# How crystals of space group Cm compare in formation energy and density

Each of the 14 crystals of space group Cm in this table comes with its formation energy and density, as calculated with MACE-MPA-0 in MACE 0.3.16.

| crystal | formation energy (eV/atom) | density (g/cm³) |
|---|---|---|
| Al2InSb3 | -0.148 | 4.6 |
| HfMoAs4 | -0.437 | 8.7 |
| Sn2Pb3Se4S | -0.510 | 7.0 |
| Sc3Al2InN6 | -1.269 | 5.0 |
| ScGa2N3 | -0.867 | 5.0 |
| AlGa2Sb2As | -0.218 | 4.8 |
| GaIn3P4 | -0.259 | 4.4 |
| Al4Ga2InAs6P | -0.415 | 4.2 |
| Sc2Nb2Al3GaSb4 | -0.269 | 6.3 |
| CdSn5O6 | -1.355 | 5.9 |
| VMoGe3As | -0.110 | 7.9 |
| Y3Ga2InN6 | -0.761 | 6.4 |
| Ga8As7P | -0.361 | 5.0 |
| Al2InAsP2 | -0.443 | 3.6 |

No crystal in the table exceeds the density of HfMoAs4, at 8.7 g/cm³, and none falls below that of Al2InAsP2, at 3.6 g/cm³. Whatever the formation energy, the density seems to go its own way in this table. The formation energy barely differs between HfMoAs4 (-0.437 eV/atom) and Al2InAsP2 (-0.443 eV/atom), but the density clearly does, at 8.7 g/cm³ and 3.6 g/cm³.